The table lists the distance to the site's neighbours and change in volume per atom of 9 point defects in crystals that contain germanium, calculated with GFN1-xTB in tblite.

| crystal | crystal structure | defect | mean distance to neighbours (Å) | change in volume (%) |
|---|---|---|---|---|
| GeSiC2 | R3m | Ga-doped, cell of 28 atoms | 2.12 | 1.355 |
| Si3Ge5Sn2 | Imm2 | 4% P | 2.41 | -1.028 |
| SiGe3 | P6_3mc | Al-doped, −1.6% biaxial strain in the (0001) plane, cell of 32 atoms | 2.45 | 0.644 |
| SiGe2Sn | P3m1 | 16.7% P | 2.52 | -1.538 |
| GeSn | P3m1 | Si-doped, cell of 24 atoms | 2.52 | -0.473 |
| SiGe7 | P3m1 | As-doped, cell of 32 atoms | 2.57 | 0.274 |
| Ge | P6_3/mmc | 12.5% Ga | 2.58 | 2.480 |
| Ge5Sn3 | Pmc2_1 | 5% As | 2.60 | 0.232 |
| Si3Ge2Sn | P3m1 | 16.7% Pb | 2.68 | 0.663 |

Ge with 12.5% Ga has the largest change in volume per atom in the table, at 2.480 %, and SiGe2Sn with 16.7% P the smallest, at -1.538 %. Sorting by distance to the site's neighbours leaves the change in volume per atom without a recognizable pattern. For the 5 crystals that contain tin, the mean change in volume per atom comes to -0.429 %. The remaining crystals average 1.188 %. A close match in distance to the site's neighbours (2.58 Å for Ge with 12.5% Ga, 2.60 Å for Ge5Sn3 with 5% As) comes with a clear difference in change in volume per atom (2.480 % for Ge with 12.5% Ga, 0.232 % for Ge5Sn3 with 5% As).